## Worked example: the net spin moment per atom and Fermi velocity of crystals of space group P4/mmm

For 10 crystals of space group P4/mmm, the net spin moment per atom and Fermi velocity were computed with revPBE. The program used was FLEUR MaX-R8.1. The table summarises the results. These calculations start from crystal structures that had been relaxed with PBE.

| crystal | net moment per atom (μB) | mean Fermi velocity (×10⁵ m/s) |
|---|---|---|
| Mn2PdPt | 2.25 | 6.091 |
| MnGa | 1.25 | 5.251 |
| FePd | 1.66 | 4.726 |
| Mn2PdRh | 2.23 | 3.780 |
| Mn2CoPd | 2.27 | 3.728 |
| FeNiPt2 | 1.20 | 3.686 |
| TaNbCo2 | 0.87 | 3.432 |
| Mn2PdIr | 2.18 | 3.178 |
| FeNiIr2 | 0.86 | 3.160 |
| TiCu | 0.44 | 2.984 |

Of the crystals in the table, Mn2PdPt has the highest Fermi velocity, 6.091 ×10⁵ m/s, and TiCu has the lowest, 2.984 ×10⁵ m/s. There is a general tendency for the Fermi velocity to be higher where the net spin moment per atom is larger. The trend does not hold for Mn2CoPd and MnGa. Although the net spin moment per atom of Mn2CoPd is larger (2.27 μB compared with 1.25 μB), its Fermi velocity of 3.728 ×10⁵ m/s is lower than the 5.251 ×10⁵ m/s of MnGa. The same kind of deviation appears for Mn2PdIr and FeNiPt2. The net spin moment per atom is larger for Mn2PdIr (2.18 μB) than for FeNiPt2 (1.20 μB), and yet Mn2PdIr has the lower Fermi velocity, 3.178 ×10⁵ m/s compared with 3.686 ×10⁵ m/s. For Mn2PdPt the net spin moment per atom is 2.25 μB and for Mn2PdRh it is 2.23 μB, almost the same value. The Fermi velocity, on the other hand, is 6.091 ×10⁵ m/s for Mn2PdPt and 3.780 ×10⁵ m/s for Mn2PdRh.